## Crystals of space group P3m1 with their calculated volume per atom, minimum optical phonon frequency and elastic constant C11

The table lists the volume per atom, minimum optical phonon frequency and elastic constant C11 of 15 crystals of space group P3m1. All values were calculated with LDA in CP2K.

```
crystal     volume per atom (Å³)  min. optical phonon at Γ (cm⁻¹)  C11 (GPa)
In4TeSe2S                 28.831                             18.0       68.1
Ca2AsCl                   28.192                             98.6       68.3
CdHg2Te2S                 30.593                             17.3       72.9
ZnCdTe2                   30.356                             33.8       73.9
GaInTeSe                  28.730                             18.2       76.4
GaIn2Sb3                  31.777                             31.7       85.1
Sn2TeSeS2                 24.458                             26.5       94.3
Ge2SnTe2Se                25.915                             54.5      103.6
In6As5P                   27.187                             27.9      104.5
CuAsPCl                   17.685                             44.9      105.5
InSbAsN                   22.080                             69.7      106.7
LaYS3                     23.519                             87.3      110.6
GeSn2C                    20.762                             52.9      129.2
AlGa2SbP2                 22.378                             54.1      134.0
B2TeC                     12.168                            126.2      308.8
```

In most pairs of crystals, the one with the larger volume per atom has the lower elastic constant C11. Not every crystal fits. GaIn2Sb3 has the larger volume per atom (31.777 Å³, against 28.192 Å³ for Ca2AsCl) but the higher elastic constant C11 (85.1 GPa, against 68.3 GPa). At one end of the elastic constant C11 column stands B2TeC with 308.8 GPa. At the other end stands In4TeSe2S with 68.1 GPa.